This table reports the density of states near the Fermi level and work function of 9 films that contain vanadium, calculated with PBE using CP2K. Prior to computing the properties, each structure was relaxed with PBEsol.

| crystal | crystal structure | film | DOS within 0.2 eV of the Fermi level (states/eV per atom) | work function (eV) |
|---|---|---|---|---|
| Ta2VC3(010) | Immm | 8.7 Å | 0.354 | 3.895 |
| Nb3V2N5(010) | Amm2 | 14.3 Å | 0.373 | 3.894 |
| Ta4VC5(010) | Immm | 4.4 Å | 0.389 | 3.483 |
| TaVC2(110) | P4/mmm | 6.5 Å | 0.649 | 3.891 |
| NbVS4(100) | Cmmm | 12.3 Å | 0.690 | 5.008 |
| HfVN2(11-20) | P-6m2 | 5.9 Å | 0.691 | 3.705 |
| TiVSi4(010) | Amm2 | 5.2 Å | 0.711 | 4.603 |
| Hf2VRh(110) | P4/mmm | 9.1 Å | 1.060 | 4.219 |
| Nb3V(100) | Pmma | 6.4 Å | 1.675 | 3.880 |

At the upper end of the range of work function lies NbVS4(100) with 5.008 eV, and at the lower end Ta4VC5(010) with 3.483 eV. Within this set, the density of states near the Fermi level does not follow the work function in any obvious way. A similar work function does not guarantee a similar density of states near the Fermi level: Nb3V2N5(010) and Nb3V(100) have 3.894 eV and 3.880 eV, respectively, but 0.373 states/eV per atom and 1.675 states/eV per atom. On average, crystals that contain tantalum (3 of them) show a work function of 3.756 eV, and the others one of 4.218 eV.